# The maximum atomic spin moment and change in volume per atom of selected point defects in crystals that contain iron, as calculated

What follows is a table of maximum atomic spin moment and change in volume per atom for 8 point defects in crystals that contain iron, computed with VASP at the PBE level.

| crystal | crystal structure | defect | max. spin moment of an atom (μB) | change in volume (%) |
|---|---|---|---|---|
| Fe2Ni | I4/mmm | 11.1% Cu | 2.6 | 0.76 |
| Fe3Re | P6_3/mmc | 16.7% Ti | 0.3 | 0.53 |
| Fe2CoPt | Pmm2 | Ag-doped, cell of 24 atoms | 2.8 | 0.48 |
| HfFe2 | cubic Laves | 25% Zr | 1.9 | 0.46 |
| Mn2FeCo | P4mm | 12.5% Ni | 2.6 | 0.12 |
| Ba2TaFeO6 | P4/mmm | 4.17% N | 3.6 | 0.07 |
| GaFe3O6 | R3 | Ge-doped, cell of 40 atoms | 3.7 | 0.03 |
| Fe3O4 | Fd-3m | Ga-doped, cell of 28 atoms | 3.9 | −0.05 |

- The maximum atomic spin moment ranges from 0.3 μB for Fe3Re with 16.7% Ti up to 3.9 μB for Ga-doped Fe3O4.
- As a rule, though not without exceptions, the crystals whose maximum atomic spin moment is larger are those whose change in volume per atom is smaller.
- One departure from this trend is Fe2Ni with 11.1% Cu: its maximum atomic spin moment of 2.6 μB is larger than that of HfFe2 with 25% Zr (1.9 μB), yet its change in volume per atom, 0.76 %, is larger than the 0.46 % of HfFe2 with 25% Zr.
- For the 3 crystals that contain oxygen, the mean maximum atomic spin moment comes to 3.7 μB, against 2.0 μB for the other entries.